Crystals that contain sulfur: calculated effective hole mass, minimum direct gap and density

For 13 crystals that contain sulfur, the effective hole mass, minimum direct gap and density were calculated with LDA, using VASP. The results are given in the following table.

| crystal | hole mass (mₑ) | minimum direct gap (eV) | density (g/cm³) |
|---|---|---|---|
| SrS (rock salt) | 0.472 | 2.60 | 3.8 |
| K3NaS2 (Fd-3m) | 2.539 | 1.67 | 2.0 |
| MgPbS2 (R3m) | 0.671 | 1.59 | 4.6 |
| LiBS2 (P3m1) | 0.874 | 1.35 | 2.4 |
| Cs2Hg2Sb2SeS5 (Cm) | 0.607 | 1.31 | 5.7 |
| CdZnS2 (P3m1) | 0.397 | 1.22 | 4.7 |
| Li7TaS6 (R3) | 0.438 | 1.17 | 3.1 |
| Zn5CdSe3S3 (Cm) | 0.320 | 1.04 | 5.1 |
| ZnIn2Se2S2 (Cmm2) | 0.289 | 0.95 | 5.1 |
| Ga4Se3S (Pm) | 0.238 | 0.94 | 5.0 |
| Zn5HgS6 (P3m1) | 0.478 | 0.89 | 5.1 |
| YNbSiGeS8 (I-4m2) | 1.037 | 0.79 | 3.5 |
| Sb2TeSeS (R3m) | 0.129 | 0.33 | 6.1 |

On the whole, the effective hole mass decreased as the density increased, so that crystals with a higher density mostly had a smaller effective hole mass. A comparison of Cs2Hg2Sb2SeS5 and CdZnS2 gave a contrary result: Cs2Hg2Sb2SeS5 had a higher density (5.7 g/cm³, against 4.7 g/cm³ for CdZnS2), but its effective hole mass was larger (0.607 mₑ, against 0.397 mₑ).